## Longitudinal speed of sound, volume per atom and Poisson's ratio in crystals of three elements, calculated values

This table covers 8 crystals of three elements. It shows the longitudinal speed of sound, volume per atom and Poisson's ratio of each. The values were computed with PET-OMat-S, using UPET.

```
crystal  structure  longitudinal speed of sound (km/s)  volume per atom (Å³)  Poisson's ratio
TiGa2Ag    Heusler                                 3.9                  16.8             0.41
ThIn4C4       I4/m                                 4.5                  16.6             0.34
HfNiGe      P6_3mc                                 4.8                  15.7             0.25
Zr2SiN4       Imma                                 7.4                  12.0             0.32
WSiC2          R3m                                 6.2                  11.7             0.34
MnAlCo2   P4_2/mmc                                 6.7                  11.5             0.29
Si5SnC6         Cm                                 9.9                  11.3             0.17
Fe3NiB2       Cmcm                                 7.1                   9.0             0.28
```

Of all crystals here, TiGa2Ag has the highest Poisson's ratio. Its value is 0.41. The lowest Poisson's ratio is that of Si5SnC6, at 0.17. Crystals with a higher Poisson's ratio mostly have a lower longitudinal speed of sound. This is a tendency, not a strict rule. Zr2SiN4 and HfNiGe go against this tendency. Zr2SiN4 has the higher Poisson's ratio, 0.32 against 0.25. Yet its longitudinal speed of sound is higher, 7.4 km/s against 4.8 km/s.